Using VASP, the density of states near the Fermi level, work function, mean nearest-neighbour distance and surface energy of 14 films with (010) faces were calculated with r2SCAN. The results are tabulated below.

```
crystal         crystal structure    film  DOS within 0.2 eV of the Fermi level (states/eV per atom)  work function (eV)  mean nearest-neighbour distance (Å)  surface energy (J/m²)
CrB4(010)                    Pnnm   5.4 Å                                                      0.314               5.868                                 1.74                  4.232
Ag3O4(010)                 P2_1/c   9.2 Å                                                      0.577               6.209                                 2.01                  1.139
TiMo3N2(010)                 Imm2   4.2 Å                                                      0.634               3.939                                 2.08                  1.920
HfTi3N2(010)                 Amm2  13.9 Å                                                      0.612               3.615                                 2.08                  2.352
HfNb2MoC4(010)               C2/m   4.7 Å                                                      0.548               3.937                                 2.13                  3.245
Zr2NbCN2(010)                Imm2   6.8 Å                                                      0.274               2.700                                 2.20                  1.517
Zr2HfN3(010)                 Immm   6.8 Å                                                      0.325               2.005                                 2.21                  1.595
NiSi(010)                    Pmmn   6.6 Å                                                      0.334               4.875                                 2.29                  1.784
CoNiGe2(010)               Pmc2_1  11.7 Å                                                      0.343               4.405                                 2.30                  2.018
NiGe(010)                    Pnma   5.2 Å                                                      0.482               4.584                                 2.30                  1.560
PdPtSi2(010)               Pmn2_1  11.1 Å                                                      0.271               4.904                                 2.41                  1.649
TiSi(010)                    Cmmm   4.1 Å                                                      0.405               3.596                                 2.61                  1.057
TiMo(010)                    Cmmm   6.9 Å                                                      1.174               4.739                                 2.67                  2.351
LaAu(010)                    Cmcm  22.7 Å                                                      0.805               2.737                                 3.15                  0.776
```

Within this set, the mean nearest-neighbour distance and the density of states near the Fermi level vary without a clear connection. A mean density of states near the Fermi level of 0.785 states/eV per atom is found for the 3 crystals that contain molybdenum. For the others, the mean is 0.431 states/eV per atom.